Summary of maximum gap near the Fermi level and maximum atomic spin moment in nitrogen vacancies

Here we give calculated maximum gap near the Fermi level and maximum atomic spin moment for 8 nitrogen vacancies. All values come from PBE runs in CP2K. Geometries were relaxed with PBEsol before the runs reported here.

```
crystal    crystal structure                                                                                         defect  max. gap near the Fermi level (eV)  max. spin moment of an atom (μB)
Sr2BBrN2                R-3m                                                                    N vacancy, cell of 23 atoms                               2.831                             0.267
Si3N4                 P6_3/m                                                      N vacancy (site 2 of 2), cell of 27 atoms                               2.283                             0.268
Al2B3N5                   C2                                                      N vacancy (site 2 of 3), cell of 29 atoms                               2.072                             0.445
MgZnSi2N4               P2_1                                                      N vacancy (site 4 of 4), cell of 31 atoms                               1.851                             0.354
Si5GeN8                   Pm                                                      N vacancy (site 1 of 8), cell of 27 atoms                               1.375                             0.615
Si2GeN4               P2_1/m                                                      N vacancy (site 1 of 4), cell of 27 atoms                               1.205                             0.399
Si4GeSnN8                 Pm                                                      N vacancy (site 1 of 8), cell of 27 atoms                               0.830                             0.346
ZnSiN2                   R3m  N vacancy (next to 3 Si and 1 Zn), −1.2% biaxial strain in the (0001) plane, cell of 27 atoms                               0.515                             0.244
```

The largest maximum atomic spin moment in the table belongs to the N vacancy in Si5GeN8 (0.615 μB), the smallest to the N vacancy in ZnSiN2 (0.244 μB). Here the maximum atomic spin moment does not follow the maximum gap near the Fermi level in any obvious way. Taken as a group, the 3 crystals that contain germanium have a mean maximum atomic spin moment of 0.453 μB, while the others have one of 0.316 μB.